Crystals of space group Pmn2_1: calculated lattice parameter c, volume per atom and density

We consider 9 crystals of space group Pmn2_1. Their lattice parameter c, volume per atom and density were calculated at the WC level with GPAW 26.7.0 and are listed in the table.

| crystal | c (Å) | volume per atom (Å³) | density (g/cm³) |
|---|---|---|---|
| MgZnO2 | 5.172 | 11.84 | 4.266 |
| FeTeSe | 4.963 | 18.25 | 7.959 |
| RuTeSe | 5.062 | 20.25 | 8.408 |
| OsTeSe | 5.051 | 20.48 | 10.726 |
| CdPbS2 | 6.848 | 23.55 | 6.764 |
| CdPbSe2 | 7.182 | 26.24 | 7.557 |
| Cd2SeS | 5.940 | 26.30 | 5.301 |
| Cd2TeS | 6.098 | 28.90 | 5.523 |
| CdPbTe2 | 7.670 | 30.89 | 7.724 |

The volume per atom and the lattice parameter c broadly rise together: a larger volume per atom usually goes with a larger lattice parameter c. Compared with MgZnO2, OsTeSe has a larger volume per atom (20.48 Å³ versus 11.84 Å³) but a lattice parameter c that is smaller (5.051 Å versus 5.172 Å), contrary to the general tendency. Among these crystals, CdPbTe2 has the largest lattice parameter c, 7.670 Å, and FeTeSe the smallest, 4.963 Å.